Crystals of space group Cm compared by density and mean nearest-neighbour distance

Calculations with r2SCAN in VASP give the density and mean nearest-neighbour distance of the 16 crystals of space group Cm collected in the table. Unlike the other columns, the mean atomic mass was not calculated but taken from the formula.

```
crystal,density (g/cm³),mean nearest-neighbour distance (Å),mean atomic mass (u)
Cd3HgTe3Se,6.1,2.7588,124.95
Sn2TeSe,6.0,2.9056,111.00
TaNb3Sb2As2,9.2,2.6629,106.63
ZnHgSe2,6.8,2.5137,105.98
SiGePb,6.3,2.4934,102.64
Ta3Nb3AsP5,9.0,2.5380,87.61
Ta3NbCN3,10.8,2.0105,86.22
Mg2Cd6Se5S3,4.7,2.5556,75.88
Ga4As3P,5.0,2.4096,66.83
Al3Ga3Sb2As3P,4.5,2.4531,65.78
Mg4IBr7,4.0,2.6568,65.29
Ga2AsN,5.7,2.1209,57.09
Si4PbC5,5.4,1.9117,37.96
LaY2Al3O9,4.9,1.8981,36.11
YSc2AlN4,4.7,2.1411,32.73
Al2GaPN2,3.8,1.9810,30.45
```

There is a tendency for mean atomic mass and density to go together: a higher mean atomic mass generally comes with a higher density. Compare Cd3HgTe3Se with Ta3NbCN3. The mean atomic mass of Cd3HgTe3Se is 124.95 u, that of Ta3NbCN3 86.22 u, and yet the density of Cd3HgTe3Se (6.1 g/cm³) is lower than that of Ta3NbCN3 (10.8 g/cm³). Density is the mean atomic mass divided by the volume per atom. For Cd3HgTe3Se the mean atomic mass is larger than for Ta3NbCN3, but the volume per atom is 33.74 Å³ against 13.25 Å³, and this extra room is why Cd3HgTe3Se ends up less dense.